Below are 12 point defects in crystals that contain molybdenum with their maximum gap near the Fermi level, defect formation energy and outward shift of the neighbours. All values were calculated with PBE+D3(BJ) in VASP 6.6.1.

```
crystal,crystal structure,defect,max. gap near the Fermi level (eV),defect formation energy (eV),mean outward shift of neighbours (Å)
WMo3Se8,Pmm2,"Se vacancy (site 3 of 4), cell of 23 atoms",0.23,3.164,-0.05
W3MoSe7S,P3m1,"S-on-Se antisite (site 7 of 7), cell of 36 atoms",0.77,-0.499,-0.04
WMo3Se3S5,P3m1,"S-on-Se antisite (site 2 of 3), cell of 36 atoms",0.63,-0.531,-0.03
W2MoTeS5,Cm,"S vacancy (site 1 of 5), cell of 26 atoms",0.31,3.210,-0.02
W2MoSe2S4,P3m1,"Mo-on-W antisite (site 1 of 2), cell of 36 atoms",0.69,-0.302,0.00
W2Mo2Se3S5,P3m1,"W-on-Mo antisite (site 1 of 2), cell of 36 atoms",0.43,0.157,0.00
WMo3S8,P-6m2,"W-on-Mo antisite (site 2 of 2), cell of 48 atoms",0.78,0.162,0.00
W2Mo2SeS7,Pm,"Se-on-S antisite (site 6 of 7), cell of 24 atoms",0.79,0.560,0.03
WMoTe2Se2,P3m1,"Te-on-Se antisite (next to 3 Mo), cell of 24 atoms",0.58,0.640,0.05
WMoO4,P-6m2,"W vacancy, cell of 23 atoms",0.36,5.108,0.07
W3MoSe4S4,Pm,"Se-on-W antisite (site 1 of 3), cell of 24 atoms",0.31,5.493,0.07
WMoSe4,P-6m2,"Se-on-W antisite, cell of 24 atoms",0.32,4.816,0.08
```

- The maximum gap near the Fermi level is largest for the Se-on-S antisite in W2Mo2SeS7, at 0.79 eV, and smallest for the Se vacancy in WMo3Se8, at 0.23 eV.
- Broadly, the higher the defect formation energy, the smaller the maximum gap near the Fermi level, though the rule is not strict.
- The Se-on-S antisite in W2Mo2SeS7 goes against this: its defect formation energy is higher than that of the S-on-Se antisite in WMo3Se3S5 (0.560 eV against -0.531 eV), yet its maximum gap near the Fermi level is larger (0.79 eV against 0.63 eV).
- Comparing the W vacancy in WMoO4 with the Se vacancy in WMo3Se8 turns up another exception. The defect formation energy of the W vacancy in WMoO4 is higher at 5.108 eV, against 3.164 eV for the Se vacancy in WMo3Se8, whereas its maximum gap near the Fermi level is larger, at 0.36 eV against 0.23 eV.
- The mean maximum gap near the Fermi level is 0.59 eV for the 8 crystals that contain sulfur and 0.37 eV for all the others.

The defects are all neutral, and their energies refer to atoms exchanged with the pure elements.